What we had here were 10 films that contain oxygen, and for each of them we calculated the minimum direct gap, ionisation energy and electron affinity with PBE, using CP2K. We did not relax the structures in these runs. That had been done beforehand with r2SCAN.

```
crystal         crystal structure    film  minimum direct gap (eV)  ionisation energy (eV)  electron affinity (eV)
HfO2(100)                    C2/m  18.9 Å                     3.65                   5.638                     2.1
KSrCO3F(11-20)              P-6m2  10.5 Å                     3.63                   5.372                     1.7
Al2O3(11-20)                  R3m   9.1 Å                     3.57                   6.569                     3.1
MgTi2O5(001)                 Cmcm   5.0 Å                     3.05                   6.026                     3.3
NaHO(010)                  P2_1/m  10.1 Å                     2.76                   4.007                     1.4
LuYO3(11-20)                 P3m1   5.5 Å                     2.36                   3.788                     1.6
Ag2CO3(001)                P2_1/m   4.9 Å                     1.87                   5.790                     4.3
SnO2(100)                  rutile   9.7 Å                     1.52                   8.139                     6.6
ZrGeO4(010)                  Cmmm  10.0 Å                     0.65                   6.970                     6.3
Au2O3(010)                   Fdd2   6.4 Å                     0.23                   6.575                     6.4
```

When we lined up minimum direct gap against electron affinity, the crystals with a larger minimum direct gap mostly had a smaller electron affinity, though not in every case. An exception we marked was HfO2(100). Its minimum direct gap of 3.65 eV was larger than the 2.76 eV of NaHO(010), but its electron affinity of 2.1 eV came out larger than the 1.4 eV of NaHO(010). Another case like that was Al2O3(11-20) versus LuYO3(11-20). The minimum direct gap of Al2O3(11-20) came out at 3.57 eV and that of LuYO3(11-20) at 2.36 eV, so Al2O3(11-20) was ahead there, but the electron affinity of Al2O3(11-20) was larger at 3.1 eV, compared with 1.6 eV for LuYO3(11-20). Looking down the minimum direct gap column, HfO2(100) came out on top with 3.65 eV, while Au2O3(010) was at the other end with 0.23 eV.